Calculations with r2SCAN in VASP supplied the outward shift of the neighbours and maximum shift of a host atom shown below for 12 point defects in crystals that contain nitrogen.

| crystal | crystal structure | defect | mean outward shift of neighbours (Å) | max. shift of a host atom (Å) |
|---|---|---|---|---|
| Ba3N | P6_3/mcm | Ba vacancy, cell of 23 atoms | 0.357 | 0.36 |
| Zr2TiN3 | I4/mmm | Zr vacancy, cell of 29 atoms | 0.098 | 0.17 |
| Zr6CN5 | P-3m1 | N vacancy (site 1 of 3), cell of 35 atoms | 0.072 | 0.09 |
| YSc2In2N5 | R3m | N vacancy (site 5 of 5), cell of 29 atoms | 0.064 | 0.15 |
| YSc5N6 | P2/m | Y-on-Sc antisite (site 1 of 3), cell of 24 atoms | 0.058 | 0.06 |
| Al3B5N8 | Cm | Al vacancy (site 1 of 3), cell of 31 atoms | 0.041 | 0.17 |
| Hf8N5 | P-4m2 | N vacancy (site 1 of 4), cell of 25 atoms | 0.034 | 0.07 |
| Si3Ge3N8 | C2 | N vacancy (site 4 of 4), cell of 27 atoms | -0.044 | 0.11 |
| InAlN2 | P3m1 | N vacancy (next to 1 Al and 3 In), cell of 35 atoms | -0.065 | 0.24 |
| Si5GeN8 | Pm | N vacancy (site 2 of 8), cell of 27 atoms | -0.073 | 0.21 |
| BN | – | N vacancy, sheet, cell of 31 atoms | -0.102 | 0.10 |
| SrZrN2 | R-3m | Zr-on-Sr antisite, cell of 52 atoms | -0.304 | 0.31 |

The maximum shift of a host atom and the outward shift of the neighbours show no clear relation in this table. Of the crystals listed, the Ba vacancy in Ba3N has the largest outward shift of the neighbours, at 0.357 Å, and the Zr-on-Sr antisite in SrZrN2 the smallest, at -0.304 Å.